### Maximum zone-centre phonon frequency without LO shift and Young's modulus of crystals of three elements

The following table contains calculated values: the maximum zone-centre phonon frequency without LO shift and Young's modulus of 8 crystals of three elements, obtained with PET-MAD-S 1.6 in UPET.

| crystal | max. phonon at Γ, no LO shift (cm⁻¹) | Young's modulus (GPa) |
|---|---|---|
| RbCu4Te3 (P4/mmm) | 166.83 | 25.3 |
| ZnInAg6 (P4/mmm) | 156.76 | 61.0 |
| In2SbP (Pmn2_1) | 308.28 | 64.3 |
| Ga5InSb6 (P3m1) | 220.54 | 66.8 |
| In2PN (P3m1) | 501.42 | 95.2 |
| LaZn2Si2 (Imm2) | 312.39 | 105.4 |
| Al3As2P (I-4m2) | 428.45 | 105.7 |
| LiMgC12 (P6/mmm) | 1275.60 | 228.3 |

As the maximum zone-centre phonon frequency without LO shift increases, the Young's modulus mostly increases too. An exception is RbCu4Te3. Its maximum zone-centre phonon frequency without LO shift of 166.83 cm⁻¹ exceeds the 156.76 cm⁻¹ of ZnInAg6, but its Young's modulus, 25.3 GPa, is lower than that of ZnInAg6, 61.0 GPa. The highest Young's modulus is found for LiMgC12 and the lowest for RbCu4Te3.